## Crystals of space group Fm-3m that contain selenium: density of states near the Fermi level, lattice parameter a and formation energy

Each row of the table is one of 7 crystals of space group Fm-3m that contain selenium, and the columns give the density of states near the Fermi level, lattice parameter a and formation energy. All values come from calculations with PBEsol, run in Quantum ESPRESSO 7.5.

\begin{tabular}{lrrr}
\hline
crystal & DOS within 0.2 eV of the Fermi level (states/eV per atom) & a (Å) & formation energy (eV/atom) \\
\hline
La2MnAlSe6 & 0.3 & 9.7125 & -1.052 \\
LaYTi2Se6 & 0.5 & 9.7410 & -1.177 \\
La2TiAlSe6 & 0.6 & 9.7602 & -1.212 \\
Cs2SeBrF6 & 0.4 & 9.6016 & -1.972 \\
Sr2FeMoSe6 & 0.9 & 9.8179 & -0.715 \\
Sr2NiMoSe6 & 0.8 & 9.7440 & -0.705 \\
Ba2NiMoSe6 & 0.9 & 9.8340 & -0.831 \\
\hline
\end{tabular}

Looking at the lattice parameter a and the density of states near the Fermi level side by side, the two tend to rise together. La2MnAlSe6 and Cs2SeBrF6 go against this tendency. The lattice parameter a of La2MnAlSe6 (9.7125 Å) is larger than that of Cs2SeBrF6 (9.6016 Å), yet its density of states near the Fermi level (0.3 states/eV per atom) is lower than the density of states near the Fermi level of Cs2SeBrF6 (0.4 states/eV per atom). The lattice parameter a ranges from 9.6016 Å for Cs2SeBrF6 to 9.8340 Å for Ba2NiMoSe6.